Calculation of lattice parameter c, formation energy, mean nearest-neighbour distance and lattice parameter b for crystals of space group P2_1/m that contain nitrogen

The table lists the lattice parameter c, formation energy, mean nearest-neighbour distance and lattice parameter b of 11 crystals of space group P2_1/m that contain nitrogen, as calculated with SevenNet-l3i5 in SevenNet.

<table>
<tr><th>crystal</th><th>c (Å)</th><th>formation energy (eV/atom)</th><th>mean nearest-neighbour distance (Å)</th><th>b (Å)</th></tr>
<tr><td>BaCSNCl</td><td>9.01</td><td>-1.17</td><td>2.02</td><td>4.68</td></tr>
<tr><td>BaTeCNCl</td><td>10.51</td><td>-0.96</td><td>2.09</td><td>4.54</td></tr>
<tr><td>TaNb3N4</td><td>6.97</td><td>-0.94</td><td>2.14</td><td>4.36</td></tr>
<tr><td>Zr2N2O</td><td>8.78</td><td>-1.99</td><td>2.10</td><td>3.48</td></tr>
<tr><td>Hf2GeN4</td><td>8.69</td><td>-1.03</td><td>1.96</td><td>3.39</td></tr>
<tr><td>GeSn2N4</td><td>8.68</td><td>0.17</td><td>1.95</td><td>3.36</td></tr>
<tr><td>YSc2N3</td><td>8.06</td><td>-1.83</td><td>2.27</td><td>3.29</td></tr>
<tr><td>SiGeSnN4</td><td>8.34</td><td>-0.25</td><td>1.82</td><td>3.15</td></tr>
<tr><td>HfTi2N3</td><td>7.53</td><td>-1.76</td><td>2.14</td><td>3.08</td></tr>
<tr><td>Ge2SiN4</td><td>7.95</td><td>-0.43</td><td>1.79</td><td>3.05</td></tr>
<tr><td>Si2GeN4</td><td>7.83</td><td>-0.77</td><td>1.76</td><td>2.98</td></tr>
</table>

For GeSn2N4 a formation energy of 0.17 eV/atom was obtained, the highest in the set, and for Zr2N2O one of -1.99 eV/atom, the lowest. A tendency is seen for the mean nearest-neighbour distance to fall as the formation energy rises: a higher formation energy mostly goes with a smaller mean nearest-neighbour distance. This tendency is not followed by TaNb3N4 and BaCSNCl. Although TaNb3N4 has the higher formation energy (-0.94 eV/atom, compared with -1.17 eV/atom for BaCSNCl), its mean nearest-neighbour distance of 2.14 Å is larger than the 2.02 Å of BaCSNCl.